## Density, Poisson's ratio and shear modulus in a set of crystals that contain niobium

The table below lists density, Poisson's ratio and shear modulus for 13 crystals that contain niobium, all calculated with PBEsol in VASP 6.6.1.

```
crystal                density (g/cm³)  Poisson's ratio  shear modulus (GPa)
Ta2NbMo3 (P4/mmm)                12.60             0.33                 90.6
TaNbC2 (Pmm2)                    10.90             0.31                126.6
NbAlWC (P-6m2)                    9.59             0.24                130.4
HfNbB4 (Pmmm)                     9.27             0.17                240.4
Nb4Fe3RuSb4 (P-43m)               8.88             0.31                 81.3
NbMo2CN2 (P3m1)                   8.75             0.25                215.3
TaNb3B4 (Pm-3m)                   8.74             0.23                167.3
TaNbO4 (Pmmm)                     8.01             0.33                102.8
Nb2VCN2 (P-6m2)                   7.57             0.24                195.4
NbS (NiAs type)                   6.87             0.27                111.3
NbNiSi (half-Heusler)             6.70             0.32                 77.3
Rb2KTaNb2O9 (P3m1)                6.09             0.37                 37.2
Li3NbO4 (I-42m)                   3.26             0.29                 31.5
```

By and large, the Poisson's ratio is lower for crystals whose shear modulus is higher. Against the tendency, TaNbO4 and Li3NbO4 stand the other way round in Poisson's ratio: TaNbO4 has the higher shear modulus (102.8 GPa vs. 31.5 GPa), but a Poisson's ratio of 0.33, which is higher than 0.29.